**Table of gap between filled and empty levels, outward shift of the neighbours and defect formation energy for point defects in crystals that contain oxygen**

The following entries cover 10 point defects in crystals that contain oxygen. Their gap between filled and empty levels, outward shift of the neighbours and defect formation energy are calculated values, obtained with PBEsol in VASP.

| crystal | crystal structure | defect | gap between filled and empty levels (eV) | mean outward shift of neighbours (Å) | defect formation energy (eV) |
|---|---|---|---|---|---|
| LaYAl2O6 | R32 | Al-on-La antisite, cell of 40 atoms | 4.2 | −0.487 | 4.58 |
| SiGe3O8 | C2/m | Si-on-Ge antisite (site 2 of 2), cell of 36 atoms | 2.3 | −0.073 | −2.95 |
| ScInO3 | R32 | Sc-on-In antisite, cell of 40 atoms | 3.0 | −0.053 | −4.98 |
| TaNbAg2O6 | R-3 | Ta-on-Nb antisite, cell of 40 atoms | 1.4 | 0.002 | −0.61 |
| Li3Al2GaO6 | C2/m | O vacancy (next to 1 Al, 2 Ga and 3 Li), cell of 35 atoms | 3.2 | 0.022 | 5.50 |
| Al2GaInO6 | R3 | In-on-Al antisite (site 2 of 2), cell of 40 atoms | 3.0 | 0.165 | 4.36 |
| SrSnO3 | Imma | Sr-on-Sn antisite, cell of 30 atoms | 0.0 | 0.195 | 3.40 |
| BaTiO3 | cubic perovskite | Ti vacancy, cell of 34 atoms | 0.0 | 0.209 | 14.33 |
| Zr3HfO8 | I-42m | Zr vacancy (site 2 of 2), cell of 23 atoms | 0.0 | 0.220 | 16.90 |
| ZrHf2TiO8 | Cmmm | Hf vacancy, cell of 23 atoms | 0.0 | 0.337 | 15.40 |

As a rule, though not without exceptions, the crystals whose gap between filled and empty levels is larger have the smaller outward shift of the neighbours. Compared with the Si-on-Ge antisite in SiGe3O8, the O vacancy in Li3Al2GaO6 has the larger gap between filled and empty levels (3.2 eV against 2.3 eV) and yet the larger outward shift of the neighbours (0.022 Å against −0.073 Å).

Crystals that contain aluminium, 3 in number, show a mean outward shift of the neighbours of −0.100 Å, compared with 0.120 Å for the rest. The outward shift of the neighbours ranges from −0.487 Å for the Al-on-La antisite in LaYAl2O6 to 0.337 Å for the Hf vacancy in ZrHf2TiO8. The defects considered carry no charge, and their energies assume atoms are exchanged with the pure elements.